Density and volume per atom for a set of crystals that contain manganese

Using Quantum ESPRESSO 7.5 with PBEsol, the density and volume per atom were calculated for 10 crystals that contain manganese, and the table below gives the values.

```
crystal,density (g/cm³),volume per atom (Å³)
MnNi3 (P-6m2),9.3,10.352
MnFeCo3Ni3 (R-3m),9.0,10.636
MnNi2Cu2 (I4/mmm),9.0,11.102
MnRhGe (P-62m),8.9,14.267
V4Mn4N (Imm2),7.4,10.955
CaMnFeP2 (I-4m2),5.0,14.111
MgSc4MnSe8 (F-43m),4.4,23.935
Ca3MnO4 (C2/m),3.9,12.751
Mn2SeSO8 (Amm2),3.8,12.546
Cs2MnH5F (I4mm),3.4,18.803
```

At one end of the range lies MgSc4MnSe8, with a volume per atom of 23.935 Å³. At the other lies MnNi3, with 10.352 Å³. A tendency can be seen for the volume per atom to be smaller in crystals whose density is higher.

Compared with Mn2SeSO8, MnRhGe has the higher density (8.9 g/cm³ against 3.8 g/cm³). Even so, its volume per atom is larger: 14.267 Å³ against 12.546 Å³. In the comparison of MnRhGe and Mn2SeSO8, the larger volume per atom belongs to MnRhGe, yet so does the higher density. Its atoms are heavier on average (76.83 u against 29.07 u), and that accounts for the difference.

These calculations leave open whether each crystal can be made. Several may exist only on paper.